Crystals of space group Pmm2: density and volume per atom

Using PBE+D3(BJ) in VASP 6.6.1, we calculated the density and volume per atom of 15 crystals of space group Pmm2, and the results are listed below. Unlike the other columns, the mean atomic mass comes straight from the formula rather than from the calculations.

| crystal | density (g/cm³) | volume per atom (Å³) | mean atomic mass (u) |
|---|---|---|---|
| B4SbN3 | 3.19 | 13.46 | 26 |
| Al2In3B3N8 | 4.25 | 13.25 | 34 |
| NaAlSeO | 3.15 | 19.12 | 36 |
| VMo3S8 | 4.85 | 16.97 | 50 |
| TaVS5 | 3.91 | 23.80 | 56 |
| NbMoSn2S8 | 4.63 | 20.41 | 57 |
| CuRuPCl | 5.39 | 17.79 | 58 |
| ZrWMo2S8 | 5.51 | 18.17 | 60 |
| Cu3SbP | 6.94 | 16.42 | 69 |
| TaVW2S8 | 6.75 | 17.55 | 71 |
| AlAuSeO | 7.70 | 17.19 | 80 |
| TiW2MoSe8 | 7.90 | 20.04 | 95 |
| VSnPbC | 7.57 | 21.33 | 97 |
| HfReWMoSe8 | 8.65 | 20.43 | 106 |
| ReW3Te2Se6 | 9.68 | 20.96 | 122 |

At the top end of the density range sits ReW3Te2Se6 with 9.68 g/cm³, and at the bottom end sits NaAlSeO with 3.15 g/cm³. There is a general tendency for the mean atomic mass to be higher in crystals whose density is higher. Exceptions exist. Take B4SbN3: its density, 3.19 g/cm³, is higher than that of NaAlSeO, 3.15 g/cm³. Yet its mean atomic mass, 26 u, is lower than that of NaAlSeO, 36 u. For reference, density equals mean atomic mass over volume per atom. Taking u and Å³ as units, a factor of 1.6605 turns the ratio into g/cm³. On average, the density is 7.70 g/cm³ for the 5 crystals that contain tungsten, and 5.16 g/cm³ for the others.